**Computed values for point defects in crystals that contain palladium: maximum shift of a host atom, defect formation energy and outward shift of the neighbours**

Here we have 6 point defects in crystals that contain palladium. For each one the table gives the maximum shift of a host atom, defect formation energy and outward shift of the neighbours. These are calculated values, from rVV10 runs in the unnamed code.

```
crystal,crystal structure,defect,max. shift of a host atom (Å),defect formation energy (eV),mean outward shift of neighbours (Å)
PdPtSe4,P2/m,"Pd-on-Se antisite (next to 2 Pd and 1 Pt), cell of 24 atoms",0.47,0.642,0.0
MnFePd6,Fm-3m,"Fe vacancy, cell of 31 atoms",0.00,1.511,0.0
PdSeS,P2_1/c,"S vacancy, cell of 23 atoms",0.37,2.028,-0.1
PdSe2,Pbca,"Se-on-Pd antisite, cell of 24 atoms",0.16,2.202,0.1
PdPt5Se12,C2/m,"Pt vacancy (site 2 of 3), cell of 35 atoms",0.58,2.670,-0.1
PdF5,C2/c,"Pd vacancy, cell of 35 atoms",1.34,6.441,-0.3
```

Now compare maximum shift of a host atom and outward shift of the neighbours. Crystals with a larger maximum shift of a host atom mostly have a smaller outward shift of the neighbours. This is a tendency, not a strict rule. Here is a case that breaks the rule. The Pd-on-Se antisite in PdPtSe4 has a maximum shift of a host atom of 0.47 Å, the S vacancy in PdSeS one of 0.37 Å. So the maximum shift of a host atom is larger for the Pd-on-Se antisite in PdPtSe4. Its outward shift of the neighbours is 0.0 Å, though, and that is larger than -0.1 Å for the S vacancy in PdSeS. In this set, the Se-on-Pd antisite in PdSe2 has the largest outward shift of the neighbours: 0.1 Å. The Pd vacancy in PdF5 lies at the other end, with -0.3 Å.

The defects are neutral. Their energies are for atoms exchanged with the pure elements.